For 15 point defects in crystals that contain tellurium, the distance to the site's neighbours, maximum gap near the Fermi level and change in volume per atom were calculated with VASP 6.6.1 at the r2SCAN level. The results are given in the table.

| crystal | crystal structure | defect | mean distance to neighbours (Å) | max. gap near the Fermi level (eV) | change in volume (%) |
|---|---|---|---|---|---|
| MgZn2Te3 | P3m1 | 8.33% P | 2.389 | 1.85 | -3.06 |
| Cd4TeSe3 | P3m1 | In-doped, cell of 32 atoms | 2.786 | 0.73 | 1.11 |
| Zn4Cd2Te3S3 | Cm | Hg-doped, cell of 36 atoms | 2.672 | 0.95 | 0.08 |
| In2HgTe4 | I-4 | 25% Zr | 2.780 | 0.92 | 1.46 |
| CdTe | P3_121 | Cl-doped, cell of 24 atoms | 2.917 | 0.54 | -0.21 |
| BeTe | zinc blende | Se-doped, cell of 32 atoms | 2.293 | 2.38 | -1.59 |
| Mg2Cd4TeSe5 | P3m1 | Be-doped, cell of 48 atoms | 2.407 | 0.77 | -1.53 |
| ZnCdTe2 | R3m | 25% I | 2.888 | 0.81 | 7.12 |
| AlAgTe2 | I-42d | 25% Sn | 2.922 | 0.39 | 4.36 |
| MgCdHgTe3 | P3m1 | Li-doped, cell of 24 atoms | 2.737 | 0.81 | -1.24 |
| MgTe | wurtzite | 12.5% Be | 2.532 | 2.87 | -4.61 |
| Li3SbTe4 | P-43m | As-doped, cell of 32 atoms | 2.720 | 0.52 | -1.74 |
| Ga7Te10 | R32 | Sb-doped, cell of 34 atoms | 2.642 | 1.19 | -0.13 |
| Cd2TeSe | R3m | Hg-doped, cell of 28 atoms | 2.776 | 0.55 | 0.12 |
| NaLiGeTeO6 | R3 | Sn-doped, cell of 40 atoms | 2.063 | 3.75 | 2.66 |

- The largest distance to the site's neighbours in the table is found for AlAgTe2 with 25% Sn (2.922 Å), and the smallest for Sn-doped NaLiGeTeO6 (2.063 Å).
- A larger distance to the site's neighbours is, in most cases, accompanied by a smaller maximum gap near the Fermi level.
- ZnCdTe2 with 25% I goes against this: its distance to the site's neighbours is larger than that of As-doped Li3SbTe4 (2.888 Å against 2.720 Å), yet its maximum gap near the Fermi level is larger (0.81 eV against 0.52 eV).